Crystals of space group Cmm2: formation energy and net spin moment per atom

Below are the formation energy and net spin moment per atom of 18 crystals of space group Cmm2. All values come from calculations with PBE+U in VASP.

```
crystal	formation energy (eV/atom)	net moment per atom (μB)
BaYFe3O7	-2.41	0.4
TiV4Pb5O15	-2.24	0.0
VCoAgF6	-2.46	0.0
Fe2CoMo3O12	-1.85	0.2
SrLaFe3O7	-2.43	0.4
GdCr2Cu4Ge6	-0.09	0.5
ZrCr4Pb5O15	-1.98	0.0
CaLaFe3O7	-2.41	0.4
SrGdAl3O7	-3.56	0.6
ZrMn4Sn5O15	-1.95	0.6
Ta2CoPb3O9	-2.32	0.2
LiCoCuF6	-2.30	0.1
Nb2VCoO8	-2.58	0.0
HfMn4Pb5O15	-1.88	0.5
LaCr3CdO7	-2.17	0.8
Ba2CaMn3O9	-2.40	0.6
LiCr2BiO6	-1.91	0.4
GdMn4Fe2Sn6	-0.11	0.5
```

The formation energy gives no clear indication of the net spin moment per atom here. On average, the formation energy is −2.29 eV/atom for the 14 crystals that contain oxygen and −1.24 eV/atom for the rest.